Each row of the table below is one of 10 crystals that contain magnesium. The columns give the mean nearest-neighbour distance and elastic constant C33, which we calculated with SevenNet-l3i5 in SevenNet.

\begin{tabular}{lrrr}
\hline
crystal & structure & mean nearest-neighbour distance (Å) & C33 (GPa) \\
\hline
MgAlSi & P4/nmm & 2.6665 & 91 \\
MgCd3Se3S & R3m & 2.6159 & 75 \\
Mg3Cd3SeS5 & P3m1 & 2.5212 & 82 \\
MgHgS2 & R3m & 2.5051 & 72 \\
Mg3CuS4 & P-6m2 & 2.4499 & 95 \\
Mg2Zn2SeS3 & P3m1 & 2.4089 & 100 \\
MgNi4Si & P-6m2 & 2.3524 & 278 \\
MgCd4O5 & P6\_3mc & 2.1561 & 142 \\
Mg2Ga3InO8 & R-3m & 2.0259 & 285 \\
Mg3AlInO6 & R3m & 1.9651 & 223 \\
\hline
\end{tabular}

As a rule, a higher elastic constant C33 went along with a smaller mean nearest-neighbour distance in this table. The rule was a tendency, and it had exceptions. The trend did not hold for every pair. MgAlSi had the higher elastic constant C33 (91 GPa against 72 GPa), yet its mean nearest-neighbour distance (2.6665 Å) was larger than that of MgHgS2 (2.5051 Å). The largest mean nearest-neighbour distance in the table belonged to MgAlSi, with 2.6665 Å, and the smallest to Mg3AlInO6, with 1.9651 Å.